The table lists 9 crystals of space group P4/mmm that contain oxygen with their density of states near the Fermi level and net spin moment per atom, calculated with WC in SIESTA. The crystal structures had been relaxed beforehand with PBEsol.

```
crystal    DOS within 0.2 eV of the Fermi level (states/eV per atom)  net moment per atom (μB)
La2NiSnO6                                                        0.1                       0.1
Sr2MnCoO6                                                        0.6                       0.5
Ba2TiFeO6                                                        0.2                       0.3
La2AlRuO6                                                        0.4                       0.0
CoHgPb2O4                                                        0.5                       0.2
SrCoNO2                                                          0.7                       0.1
Sr2CrCoO6                                                        0.7                       0.3
Sr2TiFeO6                                                        0.2                       0.3
Ca2TiFeO6                                                        0.2                       0.3
```

Split by whether they contain cobalt, the crystals give mean densities of states near the Fermi level of 0.6 states/eV per atom (4 crystals) and 0.2 states/eV per atom (the rest). The density of states near the Fermi level is of no clear help in judging the net spin moment per atom for these crystals.